Calculations with r2SCAN in VASP 6.6.1 give the mean nearest-neighbour distance and density of the 14 crystals of space group P6_3/mmc shown in the table. The mean atomic mass is not a calculated result but follows from the chemical formula.

| crystal | mean nearest-neighbour distance (Å) | mean atomic mass (u) | density (g/cm³) |
|---|---|---|---|
| Al | 2.809 | 27.0 | 2.816 |
| GaInS3 | 2.457 | 56.1 | 4.407 |
| Li2MgPb | 2.856 | 61.3 | 4.557 |
| TiSn | 2.721 | 83.3 | 5.131 |
| MgCuSb | 2.714 | 69.9 | 5.691 |
| LaSeF | 2.687 | 79.0 | 6.195 |
| GaCuO2 | 1.889 | 41.3 | 6.261 |
| LiIn3 | 3.160 | 87.8 | 6.301 |
| CuTe | 2.533 | 95.6 | 6.362 |
| NaHgSb | 3.024 | 115.1 | 6.511 |
| ZrCr2 | 2.618 | 65.1 | 7.263 |
| CeNiSn | 2.782 | 105.8 | 7.991 |
| InHgO2 | 2.223 | 86.9 | 9.012 |
| Ta3AlC2 | 2.303 | 99.0 | 12.416 |

The density ranges from 2.816 g/cm³ for Al to 12.416 g/cm³ for Ta3AlC2. A higher mean atomic mass tends to go with a higher density. Although the mean atomic mass of TiSn is higher than that of GaCuO2 (83.3 u against 41.3 u), its density is lower (5.131 g/cm³ against 6.261 g/cm³). The lower density of TiSn compared with GaCuO2 comes from its larger volume per atom, 27.0 Å³ against 11.0 Å³, which outweighs the greater mass of its atoms.